## Films that contain platinum: work function and density of states near the Fermi level

In Quantum ESPRESSO 7.5, with PBEsol, the work function and density of states near the Fermi level were calculated for 12 films that contain platinum, and the table reports the results.

| crystal | crystal structure | film | work function (eV) | DOS within 0.2 eV of the Fermi level (states/eV per atom) |
|---|---|---|---|---|
| YZnPt(110) | I4mm | 7.5 Å | 3.64 | 0.54 |
| Al3CoPtIr(110) | P4mm | 8.1 Å | 5.04 | 0.62 |
| AuPt2(111) | – | 14 Å, Au at the surface | 5.47 | 1.23 |
| Co3Pt2Si4(110) | – | 11 Å, Pt at the surface | 5.36 | 0.63 |
| Ni2Pd3PtSi3(010) | Amm2 | 10.6 Å | 4.79 | 0.32 |
| InPtSn(010) | Pmmn | 4.5 Å | 4.43 | 0.46 |
| CdPtPb(110) | half-Heusler | 6.9 Å | 4.33 | 0.54 |
| VPt3(100) | I4/mmm | 5.8 Å | 5.10 | 1.14 |
| Al2Pt(111) | antifluorite | 6.8 Å | 4.12 | 0.44 |
| Pt2Rh3(001) | – | 9 Å, Pt at the surface | 5.69 | 1.53 |
| PtIrSi2(010) | P2_1/m | 3.5 Å | 4.70 | 0.50 |
| PtIr4(110) | I4/m | 4.3 Å | 5.26 | 1.72 |

The largest work function in the table belongs to Pt2Rh3(001) (5.69 eV), the smallest to YZnPt(110) (3.64 eV). In general, a larger work function goes with a higher density of states near the Fermi level in this table. An exception is Ni2Pd3PtSi3(010) against YZnPt(110): Ni2Pd3PtSi3(010) has the larger work function of the two (4.79 eV against 3.64 eV), yet its density of states near the Fermi level of 0.32 states/eV per atom is lower than that of YZnPt(110) (0.54 states/eV per atom).